The 10 crystals of space group R32 in the table come with their mean nearest-neighbour distance and lattice parameter c. These are WC results from GPAW 26.7.0.

<table>
<tr><th>crystal</th><th>mean nearest-neighbour distance (Å)</th><th>c (Å)</th></tr>
<tr><td>AlGaSe3</td><td>2.53</td><td>17.4198</td></tr>
<tr><td>AlGaS3</td><td>2.39</td><td>16.4777</td></tr>
<tr><td>TiAl5</td><td>2.75</td><td>13.3770</td></tr>
<tr><td>Al5Mo</td><td>2.71</td><td>13.1034</td></tr>
<tr><td>AlGaO3</td><td>1.91</td><td>13.2918</td></tr>
<tr><td>CaHfS3</td><td>2.58</td><td>17.6651</td></tr>
<tr><td>LaYGa2O6</td><td>2.05</td><td>13.1494</td></tr>
<tr><td>TaAl5</td><td>2.74</td><td>13.2814</td></tr>
<tr><td>Al5W</td><td>2.72</td><td>13.1306</td></tr>
<tr><td>CaZrS3</td><td>2.59</td><td>17.7448</td></tr>
</table>

In these crystals, lattice parameter c and mean nearest-neighbour distance do not appear to be related in any clear way.